### Table of lattice parameter c and mean nearest-neighbour distance, crystals with the hcp structure

For 10 crystals with the hcp structure, the lattice parameter c and mean nearest-neighbour distance were calculated with LDA in GPAW. The values are given below.

| crystal | c (Å) | mean nearest-neighbour distance (Å) |
|---|---|---|
| Ca | 6.2559 | 3.7686 |
| Lu | 5.2590 | 3.2757 |
| Mg | 5.0287 | 3.1005 |
| Li | 4.9027 | 3.0012 |
| Cd | 5.5879 | 2.8767 |
| Au | 4.7830 | 2.8548 |
| Re | 4.4063 | 2.7098 |
| Pd | 4.5043 | 2.7027 |
| V | 4.6165 | 2.5426 |
| Ni | 3.9740 | 2.4193 |

The mean nearest-neighbour distance and the lattice parameter c tend to increase together. An exception is Mg: its mean nearest-neighbour distance is larger than that of Cd (3.1005 Å against 2.8767 Å), yet its lattice parameter c is smaller (5.0287 Å against 5.5879 Å). Lattice parameter c: maximum for Ca (6.2559 Å), minimum for Ni (3.9740 Å).